Calculated formation energy, density, volume per atom and band gap of crystals that contain oxygen

Calculated values of the formation energy, density, volume per atom and band gap for 11 crystals that contain oxygen are summarized below. The calculations used LDA as implemented in SIESTA. With LDA, calculated band gaps usually fall below the measured values.

```
crystal           structure  formation energy (eV/atom)  density (g/cm³)  volume per atom (Å³)  band gap (eV)
CdTiO3                 Pnma                      -2.708             6.50                10.649           2.20
RuBiO3     cubic perovskite                      -1.081             9.91                11.997           0.00
ZrWO4                P4/mmm                      -2.997             9.29                10.095           0.00
Ba2TiPbO6             Fm-3m                      -2.880             7.54                13.772           1.42
Ca3PbO                Pm-3m                      -1.894             5.37                21.223           0.00
Ca2In2O5               Pmm2                      -2.454             4.79                15.020           1.25
Mg2CdWO6               Imm2                      -2.309             5.06                14.471           1.76
BaSrZr2O6              Imm2                      -3.811             6.02                13.891           3.45
BaSrHf2O6              Imm2                      -3.898             8.30                13.562           3.82
AgAuO2                 R-3m                      -0.077             9.55                14.638           0.00
Rb2NbBiO6             Fm-3m                      -2.121             6.84                13.806           0.00
```

The formation energy and the band gap broadly move in opposite directions: a higher formation energy usually goes with a smaller band gap. Compared with ZrWO4, Mg2CdWO6 has a higher formation energy (-2.309 eV/atom versus -2.997 eV/atom) but a band gap that is larger (1.76 eV versus 0.00 eV), contrary to the general tendency. A mean band gap of 2.90 eV is found for the 3 crystals that contain barium, compared with 0.65 eV for the rest.